# Calculated maximum zone-centre phonon frequency without LO shift and elastic constant C44 for crystals of space group P3m1

Here we have 12 crystals of space group P3m1, and for each one the table lists the maximum zone-centre phonon frequency without LO shift and elastic constant C44, which we calculated with SevenNet-0 in SevenNet 0.13.0. Calculations of this kind do not show whether all of these crystals can be made, and some of them exist only on paper.

| crystal | max. phonon at Γ, no LO shift (cm⁻¹) | C44 (GPa) |
|---|---|---|
| Al3NiPtRh | 265.92 | 2.04 |
| Zn5PbTe6 | 164.89 | 6.25 |
| Pb6TeSe5 | 130.92 | 6.72 |
| Mg3HgS4 | 341.46 | 17.35 |
| Zn5HgSe2S4 | 289.02 | 19.58 |
| MgCuO2 | 513.30 | 20.50 |
| In2AsP | 308.10 | 20.92 |
| AlGa3In2P6 | 384.37 | 24.53 |
| AlCo3Cu4 | 362.88 | 31.86 |
| Al2PN | 600.70 | 40.37 |
| TaSi2C3 | 824.39 | 57.78 |
| ZrWN | 479.66 | 69.46 |

- Now compare elastic constant C44 with maximum zone-centre phonon frequency without LO shift: crystals with a higher elastic constant C44 mostly have a higher maximum zone-centre phonon frequency without LO shift too.
- Not every crystal fits, though. AlCo3Cu4 has an elastic constant C44 of 31.86 GPa against 20.50 GPa for MgCuO2, but its maximum zone-centre phonon frequency without LO shift, at 362.88 cm⁻¹, is lower than the 513.30 cm⁻¹ of MgCuO2.
- Among these crystals, TaSi2C3 has the highest maximum zone-centre phonon frequency without LO shift, 824.39 cm⁻¹, while Pb6TeSe5 has the lowest, 130.92 cm⁻¹.